The following table gives density, maximum atomic spin moment and mean nearest-neighbour distance for 11 crystals of four elements. These are calculated values, obtained with the unnamed code at the PBEsol level.

| crystal | density (g/cm³) | max. spin moment of an atom (μB) | mean nearest-neighbour distance (Å) |
|---|---|---|---|
| Ba2SmCu3O7 (Pmmm) | 7.110 | 4.89 | 2.073 |
| NaMnPO4 (Pnma) | 3.481 | 4.06 | 1.740 |
| MnFe2Ni5Pd4 (Pmmm) | 9.979 | 3.63 | 2.535 |
| Mn4Co4CN (P4/mmm) | 7.824 | 1.97 | 1.998 |
| SrHfTi2O6 (Imm2) | 6.571 | 0.58 | 2.023 |
| Sr2GaOsO6 (Fm-3m) | 7.418 | 1.18 | 2.111 |
| In2CuSnO6 (P-6m2) | 6.757 | 0.55 | 2.010 |
| LiMn2FeO6 (R3) | 4.876 | 3.37 | 1.868 |
| Ti2NbVO8 (Pmmm) | 4.813 | 1.01 | 1.960 |
| Li12Mn4SO11 (Amm2) | 2.896 | 2.89 | 1.891 |
| TaFePb2O6 (I4/m) | 9.825 | 3.92 | 2.119 |

- Of the crystals listed, MnFe2Ni5Pd4 has the largest mean nearest-neighbour distance (2.535 Å) and NaMnPO4 the smallest (1.740 Å).
- On the whole, crystals with a larger mean nearest-neighbour distance also have a higher density.
- Compare Ba2SmCu3O7 with Mn4Co4CN: mean nearest-neighbour distance 2.073 Å against 1.998 Å, density 7.110 g/cm³ against 7.824 g/cm³. Here the larger mean nearest-neighbour distance comes with a lower density, contrary to the tendency.